Calculated formation energy and density of states near the Fermi level of crystals of four elements

The table below lists the formation energy and density of states near the Fermi level of 9 crystals of four elements, as calculated with PBEsol in GPAW 26.7.0. The column giving the mean atomic mass follows from the formula and therefore carries no computational uncertainty.

```
crystal	structure	formation energy (eV/atom)	mean atomic mass (u)	DOS within 0.2 eV of the Fermi level (states/eV per atom)
FeNiSbI	P3m1	0.13	91	1.0
HfTaNbN3	Imm2	-1.40	82	0.3
Ti2Pd3MoGe3	Amm2	-0.57	81	0.8
LuYMgAl	F-43m	-0.27	79	0.6
Hf2TiC2O	I4/mmm	-1.50	74	0.3
MnMoSeS	P3m1	-0.33	65	0.7
V2AuBiO6	Pmm2	-1.57	60	0.4
Al3NiCuRu	Amm2	-0.55	51	0.4
NbCrMo2N4	P-6m2	-0.77	49	0.5
```

- Crystals with a higher density of states near the Fermi level tend, on the whole, to have a higher formation energy as well.
- Ti2Pd3MoGe3 and LuYMgAl illustrate that the relation is not strict: Ti2Pd3MoGe3 has the higher density of states near the Fermi level of the two (0.8 states/eV per atom against 0.6 states/eV per atom), yet the lower formation energy (-0.57 eV/atom against -0.27 eV/atom).
- The highest formation energy in the table belongs to FeNiSbI (0.13 eV/atom), the lowest to V2AuBiO6 (-1.57 eV/atom).